Crystals of three elements: volume per atom, density and formation energy

Calculations with SevenNet-l3i5 in SevenNet 0.13.0 gave the volume per atom, density and formation energy of the 17 crystals of three elements listed here. Unlike the other columns, the mean atomic mass was obtained from the formula alone.

| crystal | structure | volume per atom (Å³) | mean atomic mass (u) | density (g/cm³) | formation energy (eV/atom) |
|---|---|---|---|---|---|
| ZrHf3O8 | P-42m | 11.38 | 63 | 9.2 | -3.45 |
| Zr3HfO8 | P-4m2 | 11.63 | 48 | 6.9 | -3.35 |
| Mg2SiO4 | spinel | 9.66 | 20 | 3.5 | -2.74 |
| MgZn4O5 | R-3m | 10.08 | 37 | 6.0 | -1.58 |
| Ti2CN | C2/m | 9.91 | 30 | 5.1 | -1.37 |
| ZrHf3S8 | Cmmm | 20.13 | 74 | 6.1 | -1.31 |
| La2BiN | P4/nmm | 27.89 | 125 | 7.5 | -1.29 |
| Ti3GaN4 | P3m1 | 12.06 | 34 | 4.6 | -1.17 |
| NaBiO3 | R-3 | 15.15 | 56 | 6.1 | -1.17 |
| NiPt4Si5 | P3m1 | 15.86 | 98 | 10.3 | -0.55 |
| InCu3O2 | Pmma | 15.27 | 56 | 6.1 | -0.46 |
| Sc6BiSb | P-6m2 | 23.28 | 75 | 5.4 | -0.44 |
| Hf2MnCo | I4mm | 15.69 | 118 | 12.5 | -0.35 |
| HgCdTe2 | R3m | 36.70 | 142 | 6.4 | -0.32 |
| GaIn3N4 | P3m1 | 15.01 | 59 | 6.5 | -0.04 |
| InAg3Au | R3m | 19.22 | 127 | 11.0 | 0.02 |
| Cu4NCl | P-43m | 16.38 | 51 | 5.1 | 0.30 |

HgCdTe2 had the largest volume per atom in the table (36.70 Å³), and Mg2SiO4 had the smallest volume per atom (9.66 Å³). A larger volume per atom generally went together with a higher mean atomic mass. Cu4NCl was an exception when compared with ZrHf3O8. Its volume per atom was larger, 16.38 Å³ against 11.38 Å³, and yet its mean atomic mass was lower, 51 u against 63 u. The 6 crystals that contain oxygen had a mean volume per atom of 12.20 Å³, the others one of 19.28 Å³.